This table holds the ionisation energy and minimum direct gap for 6 sheets that contain selenium. None of it is measured: the numbers were computed with PBEsol, using GPAW 26.7.0. Before these calculations, all structures had been relaxed with rev-vdW-DF2.

| crystal | form | ionisation energy (eV) | minimum direct gap (eV) |
|---|---|---|---|
| WMoTe2Se2 | single layer | 4.957 | 1.272 |
| GeSnSe2 | single layer | 4.813 | 1.105 |
| WMoTe3Se | 2 layers | 4.605 | 1.118 |
| GeSe | 4 layers | 4.573 | 0.848 |
| PbSe | 2 layers | 4.492 | 0.996 |
| Sn4SeS3 | single layer | 4.336 | 1.054 |

There is a rough trend in the table: a larger minimum direct gap mostly comes with a higher ionisation energy. For Sn4SeS3 and GeSe the rule breaks down. The minimum direct gap is 1.054 eV for Sn4SeS3 and 0.848 eV for GeSe, while the ionisation energy is 4.336 eV for Sn4SeS3 and 4.573 eV for GeSe, so the ionisation energy of Sn4SeS3 is lower. The highest ionisation energy belongs to WMoTe2Se2, with 4.957 eV, and the lowest ionisation energy to Sn4SeS3, with 4.336 eV.